# Computed substitution energy and density of states near the Fermi level of point defects in crystals that contain platinum

This table collects calculated substitution energy and density of states near the Fermi level for 18 point defects in crystals that contain platinum. The calculations used PBE and were carried out in GPAW.

| crystal | crystal structure | defect | substitution energy (eV) | DOS within 0.4 eV of the Fermi level (states/eV per atom) |
|---|---|---|---|---|
| GaPt | P2_13 | Si-doped, cell of 32 atoms | 0.15 | 0.18 |
| Pt3Bi2S2 | I2_13 | Br-doped, cell of 28 atoms | 0.93 | 0.26 |
| BaPtSi | P2_13 | Au-doped, cell of 24 atoms | 0.78 | 0.27 |
| PtSb2 | Pa-3 | Sn-doped, cell of 24 atoms | 0.21 | 0.27 |
| Pt2Ge | P-62m | Al-doped, cell of 27 atoms | -1.16 | 0.27 |
| InPt5As | P4/mmm | Hg-doped, cell of 28 atoms | 1.47 | 0.27 |
| Pt4SiGe | C2/m | Ga-doped, cell of 24 atoms | 0.53 | 0.29 |
| Li2PtSb | F-43m | Pb-doped, cell of 32 atoms | 0.80 | 0.30 |
| MgHgPtSi | P6_3mc | Ag-doped, cell of 32 atoms | -0.77 | 0.33 |
| LiMg2Pt | R-3m | In-doped, +2% biaxial strain in the (111) plane, cell of 32 atoms | 0.60 | 0.35 |
| Ti6Al16Pt7 | Fm-3m | Sn-doped, cell of 29 atoms | 1.60 | 0.38 |
| Al2Pt | antifluorite | Pb-doped, cell of 24 atoms | 1.81 | 0.39 |
| Al8Cu2PtIr | C222 | Si-doped, cell of 36 atoms | 0.37 | 0.39 |
| Ga2Pt | I4/mmm | Pb-doped, −0.8% biaxial strain in the (001) plane, cell of 24 atoms | 1.21 | 0.40 |
| CaPt2 | cubic Laves | Hf-doped, cell of 24 atoms | 1.00 | 0.63 |
| LiPt7 | Fm-3m | Ni-doped, cell of 32 atoms | 0.20 | 1.05 |
| Fe6NiPt | Fm-3m | Cu-doped, cell of 32 atoms | 0.24 | 1.10 |
| Pt | fcc | Cu-doped, cell of 27 atoms | -0.43 | 1.46 |

The largest and smallest values of density of states near the Fermi level are found for Cu-doped Pt (1.46 states/eV per atom) and Si-doped GaPt (0.18 states/eV per atom) respectively. The data give no clear connection between substitution energy and density of states near the Fermi level.

Only neutral defects are considered, and atoms are exchanged with the pure elements in the energies given.